# Point defects in crystals that contain sulfur: maximum gap near the Fermi level, maximum shift of a host atom, outward shift of the neighbours and defect formation energy

Using VASP and the r2SCAN+D3(BJ) method, we computed the maximum gap near the Fermi level, maximum shift of a host atom, outward shift of the neighbours and defect formation energy for 16 point defects in crystals that contain sulfur, and the table gathers them in one place.

```
crystal     crystal structure                                               defect  max. gap near the Fermi level (eV)  max. shift of a host atom (Å)  mean outward shift of neighbours (Å)  defect formation energy (eV)
Hf3Se5S                  P3m1     S-on-Se antisite (site 3 of 5), cell of 36 atoms                                0.80                            0.0                                   0.0                        −0.497
WMo3Se2S6                Pmm2   S vacancy (next to 1 Mo and 2 W), cell of 23 atoms                                0.34                            0.1                                   0.0                         3.632
GaIn3Se3S                P3m1                   Se-on-S antisite, cell of 32 atoms                                0.91                            0.0                                   0.0                         0.176
HfSeS                      Cm  Hf vacancy (next to 3 S and 3 Se), cell of 26 atoms                                1.36                            2.0                                  −0.3                         7.124
PtSnS4                  P-3m1                         Pt vacancy, cell of 23 atoms                                0.61                            0.8                                  −0.1                         4.072
ZnIn2S4                   R3m    Zn-on-In antisite (4-fold site), cell of 28 atoms                                1.46                            0.2                                  −0.1                         0.094
WMoSe2S2                   Cm     S-on-Se antisite (site 4 of 4), cell of 24 atoms                                0.87                            0.0                                   0.0                        −0.491
Ga3InTe2S2               P3m1     S-on-Te antisite (site 1 of 2), cell of 32 atoms                                0.42                            0.1                                  −0.1                        −0.829
ZrSnSeS3                 P3m1                   S-on-Sn antisite, cell of 24 atoms                                0.79                            0.4                                   0.0                         3.196
ZrHf2Se3S3               P3m1                  Hf-on-Zr antisite, cell of 36 atoms                                0.92                            0.0                                   0.0                        −0.022
ZrHfS4                   P2/m                  Zr-on-Hf antisite, cell of 24 atoms                                1.19                            0.0                                   0.0                         0.082
HfPtSe2S2                  Pm                   S-on-Pt antisite, cell of 24 atoms                                0.84                            0.3                                   0.0                         2.281
ZrHf3Se3S5                 Pm           Se vacancy (site 3 of 3), cell of 35 atoms                                1.18                            0.4                                   0.3                         3.733
PtSnSe2S2                P2/m                         Se vacancy, cell of 23 atoms                                0.27                            0.2                                   0.1                         2.164
Sb4Se3S3               P2_1/m  Sb vacancy (next to 5 S and 1 Se), cell of 39 atoms                                0.60                            0.7                                   0.1                         2.927
ZrHf3S8                  C2/m    Zr-on-Hf antisite (site 1 of 2), cell of 24 atoms                                1.20                            0.0                                   0.0                         0.092
```

No crystal here exceeds the Hf vacancy in HfSeS in defect formation energy, which reaches 7.124 eV, and none falls below the S-on-Te antisite in Ga3InTe2S2, at −0.829 eV. The defect formation energy and the maximum shift of a host atom are broadly linked, in that crystals with a higher defect formation energy mostly show a larger maximum shift of a host atom. The tendency does not hold everywhere. Compared with the S-on-Te antisite in Ga3InTe2S2, the Se-on-S antisite in GaIn3Se3S has a higher defect formation energy (0.176 eV against −0.829 eV) but a smaller maximum shift of a host atom (0.0 Å against 0.1 Å). Another case of this kind involves the S vacancy in WMo3Se2S6 and the S-on-Pt antisite in HfPtSe2S2. With a higher defect formation energy of 3.632 eV against 2.281 eV for the S-on-Pt antisite in HfPtSe2S2, the S vacancy in WMo3Se2S6 might be expected to follow the tendency, yet its maximum shift of a host atom of 0.1 Å is smaller than the 0.3 Å found for the S-on-Pt antisite in HfPtSe2S2. If we separate the 3 crystals that contain indium from the rest, the mean defect formation energy comes to −0.186 eV for that group and 2.176 eV for the others.